## Calculated elastic constant C44, density and bulk modulus of crystals of space group P3m1

We calculate the elastic constant C44, density and bulk modulus of 9 crystals of space group P3m1 with Stillinger-Weber in LAMMPS, and the table below gives the results.

| crystal | C44 (GPa) | density (g/cm³) | bulk modulus (GPa) |
|---|---|---|---|
| Zn2Cd4Se5S | 26.64 | 5.48 | 59.25 |
| Cd5HgSe4S2 | 28.69 | 5.91 | 55.71 |
| Cd3Hg3Te5Se | 16.32 | 6.99 | 44.11 |
| Cd6TeS5 | 33.17 | 5.09 | 58.94 |
| ZnCd2Te3 | 16.84 | 5.83 | 46.69 |
| Zn5HgSe3S3 | 30.58 | 5.35 | 75.88 |
| Zn3CdTe2SeS | 27.15 | 5.41 | 73.82 |
| Zn3Cd3Te5Se | 20.09 | 5.77 | 50.63 |
| Hg6Te2Se3S | 15.82 | 8.16 | 49.05 |

In most cases, a higher density goes with a lower elastic constant C44. Cd5HgSe4S2 and Zn2Cd4Se5S go against this tendency. The density of Cd5HgSe4S2 is higher (5.91 g/cm³ against 5.48 g/cm³), yet its elastic constant C44 is higher (28.69 GPa against 26.64 GPa). We split the table into the 6 crystals that contain sulfur and the others. The mean elastic constant C44 is 27.01 GPa for the first group and 17.75 GPa for the second.